A table of crystals of space group P-6m2 with their mean nearest-neighbour distance and elastic constant C13

Using SIESTA 5.4.2 with PW91, the mean nearest-neighbour distance and elastic constant C13 were calculated for each of 7 crystals of space group P-6m2, and the table records the results.

| crystal | mean nearest-neighbour distance (Å) | C13 (GPa) |
|---|---|---|
| Ge2PbC | 2.225 | 22.6 |
| ZnCdAsCl | 2.687 | 22.7 |
| NbMoN2 | 2.193 | 192.5 |
| KHfPBr2 | 2.742 | 16.9 |
| MgCdAsCl | 2.683 | 19.9 |
| K10IN3 | 2.909 | 7.1 |
| ScV2BrN2 | 2.118 | 83.0 |

Reading down the column, we found the highest elastic constant C13 for NbMoN2 (192.5 GPa) and the lowest elastic constant C13 for K10IN3 (7.1 GPa). When the crystals were compared by mean nearest-neighbour distance and by elastic constant C13, a larger mean nearest-neighbour distance was mostly matched by a lower elastic constant C13. For ZnCdAsCl compared with Ge2PbC, the tendency was reversed. The mean nearest-neighbour distance was 2.687 Å against 2.225 Å, while the elastic constant C13 was 22.7 GPa against 22.6 GPa, so ZnCdAsCl had the larger mean nearest-neighbour distance and still the higher elastic constant C13. Taking only the 3 crystals that contain nitrogen, we obtained a mean elastic constant C13 of 94.2 GPa, compared with 20.5 GPa for all others.